Computed birefringence and volume per atom across crystals of space group P-42m

The table below lists the birefringence and volume per atom of 6 crystals of space group P-42m, calculated with PBEsol in VASP.

<table>
<tr><th>crystal</th><th>birefringence, extraordinary less ordinary index</th><th>volume per atom (Å³)</th></tr>
<tr><td>ZrTi3O8</td><td>-0.33</td><td>10.0</td></tr>
<tr><td>HfTi3O8</td><td>-0.32</td><td>9.9</td></tr>
<tr><td>ScAl2BN4</td><td>-0.07</td><td>10.1</td></tr>
<tr><td>ZnGa2S4</td><td>-0.02</td><td>20.2</td></tr>
<tr><td>ZrHf2TiO8</td><td>0.00</td><td>10.6</td></tr>
<tr><td>ScAl2InN4</td><td>0.06</td><td>12.5</td></tr>
</table>

Of all entries, ZnGa2S4 has the largest volume per atom at 20.2 Å³, while HfTi3O8 has the smallest at 9.9 Å³. As a general tendency, a higher birefringence goes with a larger volume per atom in this table. Compare HfTi3O8 with ZrTi3O8. The birefringence of HfTi3O8 is higher (-0.32 against -0.33), yet its volume per atom (9.9 Å³) is smaller than that of ZrTi3O8 (10.0 Å³). Of the crystals in the table, 3 contain oxygen. Their mean volume per atom is 10.2 Å³, compared with 14.3 Å³ for the remainder.